### Results for crystals of two elements: volume per atom and Young's modulus

The table below lists the volume per atom and Young's modulus of 11 crystals of two elements, as calculated with PET-OMat-S in UPET.

```
crystal,volume per atom (Å³),Young's modulus (GPa)
CrP (NiAs type),12.289,328
BaAl2 (cubic Laves),25.954,88
TaW4 (Fmmm),16.512,303
MgF2 (P6_3/mmc),13.531,105
NiCu3 (Cu3Au type),11.483,156
HfNb5 (P2/m),18.897,57
Li2Al (Cmcm),16.310,61
Mg2Co (CdI2 type),17.078,39
NiCu7 (C2/m),11.626,148
SiC3 (Imm2),8.159,508
InW3 (Fm-3m),17.160,105
```

Among all entries, SiC3 shows the highest Young's modulus and Mg2Co the lowest Young's modulus, with values of 508 GPa and 39 GPa respectively. The two properties tend to move in opposite directions: where the Young's modulus is higher, the volume per atom is usually smaller. One exception is BaAl2 compared with Mg2Co. Although the Young's modulus of BaAl2 is higher, at 88 GPa against 39 GPa, its volume per atom of 25.954 Å³ is larger than the 17.078 Å³ of Mg2Co.